The table below lists the density and Debye temperature of 8 crystals that contain titanium, calculated with PET-OMat-S in UPET 0.3.1.

| crystal | density (g/cm³) | elastic Debye temperature (K) |
|---|---|---|
| TiMoN2 (R-3m) | 7.2 | 567 |
| Hf2Ti5IrSi8 (Pm) | 6.9 | 455 |
| Ti2NbN3 (Immm) | 6.3 | 721 |
| TiTaIr2 (P4/mmm) | 16.4 | 320 |
| TiCo6Si3Sn3 (P3m1) | 7.7 | 430 |
| Ti6SeS5 (P-6m2) | 4.8 | 597 |
| TiTaSi2 (P4/mmm) | 7.0 | 314 |
| Ti3Mo2C2N3 (R3m) | 6.7 | 690 |

The Debye temperature ranges from 314 K for TiTaSi2 to 721 K for Ti2NbN3. Taken as a whole, the table shows a tendency for the density to be lower in crystals whose Debye temperature is higher.

TiCo6Si3Sn3 goes against this trend. Its Debye temperature is higher than that of TiTaSi2, 430 K against 314 K. Yet its density is higher, 7.7 g/cm³ against 7.0 g/cm³. TiTaIr2 and TiTaSi2 differ little in Debye temperature (320 K and 314 K) but clearly in density (16.4 g/cm³ and 7.0 g/cm³). For the 3 crystals in the table that contain nitrogen, the mean Debye temperature comes to 659 K. The remaining crystals have a mean of 423 K.